Here we look at 7 crystals of three elements. Their mean nearest-neighbour distance, density and formation energy were calculated with PET-OMat-S, using UPET 0.3.1, and are collected in the table. Keep in mind that the mean atomic mass needs no calculation of this kind, since the formula alone fixes it.

```
crystal    structure  mean nearest-neighbour distance (Å)  density (g/cm³)  formation energy (eV/atom)  mean atomic mass (u)
ZrNb5N6         C2/m                                2.201            7.875                     -1.0894                 53.32
SrAl2Ga2      I4/mmm                                2.768            4.353                     -0.3690                 56.21
Al3RhRu2      P4/mmm                                2.589            7.891                     -0.7992                 64.33
CsGaS2          C2/c                                2.665            3.343                     -1.0734                 66.69
Hf3TiSi8        C222                                2.605            7.089                     -0.4750                 67.33
YTiSn         P4/nmm                                2.982            5.835                     -0.5482                 85.16
Sc2Ge2Te5         Cm                                2.843            5.455                     -0.6820                 97.02
```

Looking down the mean nearest-neighbour distance column, the largest value belongs to YTiSn (2.982 Å) and the smallest to ZrNb5N6 (2.201 Å). Crystals with a larger mean nearest-neighbour distance mostly have a higher mean atomic mass as well. A case that runs against it is SrAl2Ga2, whose mean nearest-neighbour distance of 2.768 Å exceeds the 2.605 Å of Hf3TiSi8, while its mean atomic mass of 56.21 u is lower than the value for Hf3TiSi8, 67.33 u.